## Computed effective hole masses, crystals of space group P4/mmm

For 12 crystals of space group P4/mmm I calculated the effective hole masses with r2SCAN, using VASP 6.6.1. The results are in the table. Before these calculations I had relaxed all crystal structures with PBEsol. The mean atomic mass needs no calculation beyond the formula itself.

```
crystal    mean atomic mass (u)  hole mass (mₑ)
HfTiPb2O6                 73.68            0.46
TiSnPb2O6                 67.70            0.50
LaLu2YO6                  67.38            0.66
Ba2ZrPbO6                 66.91            0.63
Sr2TiPbO6                 52.63            1.28
MgPbF4                    51.25            1.91
NbInGe2O6                 44.90            0.99
La2ScAlO6                 44.58            0.76
LuYAl2O6                  41.38            0.75
LaYAl2O6                  37.78            0.83
MgCdF4                    35.45            2.04
BaTiAl2O6                 33.52            1.73
```

The effective hole mass ranges from 0.46 mₑ for HfTiPb2O6 to 2.04 mₑ for MgCdF4. On the whole, the mean atomic mass is lower where the effective hole mass is larger. I note Sr2TiPbO6 against LuYAl2O6 as an exception: the effective hole mass is 1.28 mₑ vs. 0.75 mₑ, so the effective hole mass of Sr2TiPbO6 is larger, while its mean atomic mass, 52.63 u, is higher than the 41.38 u I get for LuYAl2O6.